## Debye temperature, elastic constant C44 and longitudinal speed of sound across crystals of two elements

The Debye temperature, elastic constant C44 and longitudinal speed of sound in this table came from r2SCAN calculations run in GPAW 26.7.0, one for each of the 17 crystals of two elements.

| crystal | structure | elastic Debye temperature (K) | C44 (GPa) | longitudinal speed of sound (km/s) |
|---|---|---|---|---|
| HgTe | P3_121 | 111.6 | 14.63 | 1.78 |
| GeSn | zinc blende | 277.1 | 46.02 | 4.34 |
| InN | rock salt | 508.0 | 134.83 | 6.23 |
| WSi2 | I4/mmm | 627.5 | 217.57 | 7.15 |
| MoB3 | R-3m | 987.6 | 251.48 | 10.01 |
| Mg3P | Cu3Au type | 342.2 | 21.12 | 5.75 |
| Si7Sn | P-43m | 524.9 | 70.88 | 7.43 |
| NbS | NiAs type | 527.7 | 175.81 | 7.02 |
| MnIn2 | P4/mmm | 254.2 | 36.01 | 3.74 |
| SiC | P3m1 | 1137.8 | 133.67 | 12.12 |
| HgSe | wurtzite | 140.1 | 10.97 | 2.93 |
| BeTe | zinc blende | 339.7 | 52.43 | 4.83 |
| BaPb2 | CdI2 type | 143.4 | 24.67 | 2.63 |
| TaSe4 | P4/mcc | 271.8 | 29.32 | 3.90 |
| InAs | wurtzite | 247.4 | 23.38 | 4.17 |
| YPd3 | Cu3Au type | 313.9 | 71.67 | 4.68 |
| MgO | zinc blende | 617.6 | 86.43 | 8.28 |

The highest elastic constant C44 in the table belonged to MoB3 (251.48 GPa), and the lowest elastic constant C44 belonged to HgSe (10.97 GPa). We saw Debye temperature follow elastic constant C44 in the main, so that a higher elastic constant C44 usually went with a higher Debye temperature. One exception was MnIn2 against Mg3P. MnIn2 had the higher elastic constant C44 (36.01 GPa against 21.12 GPa), yet its Debye temperature was lower, 254.2 K against 342.2 K. With almost equal elastic constants C44 (134.83 GPa for InN, 133.67 GPa for SiC), the two still differed clearly in Debye temperature, 508.0 K against 1137.8 K. Among the 3 crystals that contain silicon, the average elastic constant C44 was 140.71 GPa, against 69.91 GPa among all the others.